### Computed values for crystals of space group Cmmm: formation energy, mean nearest-neighbour distance and density

Here we have 18 crystals of space group Cmmm. For each one the table gives the formation energy, mean nearest-neighbour distance and density. These are calculated values, from SevenNet-l3i5 runs in SevenNet.

| crystal | formation energy (eV/atom) | mean nearest-neighbour distance (Å) | density (g/cm³) |
|---|---|---|---|
| MnFe3 | -0.03 | 2.44 | 8.2 |
| TaNb | -0.01 | 2.87 | 12.4 |
| ScTaO4 | -3.15 | 2.01 | 6.6 |
| Fe5Ni | -0.01 | 2.46 | 8.0 |
| MnFe7 | -0.03 | 2.44 | 8.2 |
| MgZnF4 | -2.96 | 2.02 | 3.9 |
| Ba3Zr2SnO9 | -2.90 | 2.28 | 6.3 |
| La4MgZnO8 | -2.96 | 2.14 | 6.6 |
| Cr2AlB2 | -0.51 | 2.03 | 5.3 |
| TiTaO4 | -2.85 | 2.02 | 7.1 |
| BaSr2Ru3O9 | -1.72 | 2.16 | 6.5 |
| LuTaO4 | -3.21 | 2.03 | 8.9 |
| Zr2HfTiO8 | -3.26 | 2.04 | 5.9 |
| ThGe2 | -0.63 | 2.86 | 8.8 |
| Pb4TeSe3 | -0.52 | 3.12 | 7.9 |
| HfMo | 0.03 | 2.79 | 12.3 |
| LaZnPt4 | -0.82 | 2.73 | 14.5 |
| HfTiTa2O8 | -2.94 | 2.03 | 8.3 |

The formation energy and the mean nearest-neighbour distance tend to rise together in this table. A crystal with a higher formation energy will most often have a larger mean nearest-neighbour distance. A few may break the pattern. Here is a case that breaks the rule. Cr2AlB2 has a formation energy of -0.51 eV/atom, Ba3Zr2SnO9 one of -2.90 eV/atom. So the formation energy is higher for Cr2AlB2. Its mean nearest-neighbour distance is 2.03 Å, though, and that is smaller than 2.28 Å for Ba3Zr2SnO9. In this set, HfMo has the highest formation energy: 0.03 eV/atom. Zr2HfTiO8 lies at the other end, with -3.26 eV/atom. Compare two groups. Group one: the 8 crystals that contain oxygen, with a mean formation energy of -2.87 eV/atom. Group two: the rest, with -0.55 eV/atom. A similar formation energy does not mean a similar mean nearest-neighbour distance. Cr2AlB2 and Pb4TeSe3 show this. The formation energy is -0.51 eV/atom against -0.52 eV/atom, but the mean nearest-neighbour distance is 2.03 Å against 3.12 Å.